Each row gives elastic constant C12 and mean nearest-neighbour distance for one of 14 crystals that contain titanium. The numbers were calculated with MACE-MPA-0+D3(BJ), using MACE 0.3.16.

```
crystal          structure  C12 (GPa)  mean nearest-neighbour distance (Å)
Ti2AlCuO6               R3     189.24                               1.9059
Mg2TiGeO6               R3     132.41                               1.9067
CaTi3Pb2O9            P4mm     103.82                               2.0109
TiPbBi2O6               R3     129.85                               2.1076
NaTiCuN2             P-4m2      90.25                               2.1132
SrTi2PbO6            Fm-3m     116.12                               2.1304
HfTiPb2O6           P4/mmm     129.41                               2.1527
Ba2SrZrTi2O9         P-3m1     100.64                               2.1574
Ba2TiPbO6            Fm-3m      83.51                               2.1883
Ba2TiPbO6           P4/mmm      87.23                               2.1972
TiPtS4                P3m1      54.80                               2.4039
Zr3Hf4TiS16          P-3m1      33.35                               2.5130
TiNiSn        half-Heusler     104.04                               2.5465
TiSn3Se5S3            P3m1      37.67                               2.6078
```

The elastic constant C12 and the mean nearest-neighbour distance tend to move in opposite directions. TiNiSn breaks the pattern when set beside Ba2TiPbO6 (Fm-3m). Its elastic constant C12 is higher (104.04 GPa against 83.51 GPa). Its mean nearest-neighbour distance, however, is larger (2.5465 Å against 2.1883 Å).

Of all entries, TiSn3Se5S3 has the largest mean nearest-neighbour distance, 2.6078 Å. Ti2AlCuO6 has the smallest one, 1.9059 Å. Compare CaTi3Pb2O9 and TiNiSn. The elastic constant C12 is almost equal (103.82 GPa and 104.04 GPa). The mean nearest-neighbour distance is clearly different (2.0109 Å and 2.5465 Å).